Calculated energy above the bulk and net spin moment per atom in sheets that contain chromium

This table covers 7 sheets that contain chromium. For each crystal it gives energy above the bulk and net spin moment per atom, as calculated with r2SCAN+rVV10 in VASP.

| crystal | form | energy above the bulk (J/m²) | net moment per atom (μB) |
|---|---|---|---|
| CrClO | 2 layers | 0.3 | 1.000 |
| CrSBr | 2 layers | 0.3 | 1.000 |
| CrH2O2 | single layer | 0.9 | 0.800 |
| CrCl3 | 2 layers | 0.2 | 0.750 |
| CrBr3 | 2 layers | 0.2 | 0.750 |
| CrPS4 | 2 layers | 0.3 | 0.500 |
| VCrP2Se8 | 2 layers | 0.3 | 0.417 |

In this table the net spin moment per atom and the energy above the bulk show no clear relation.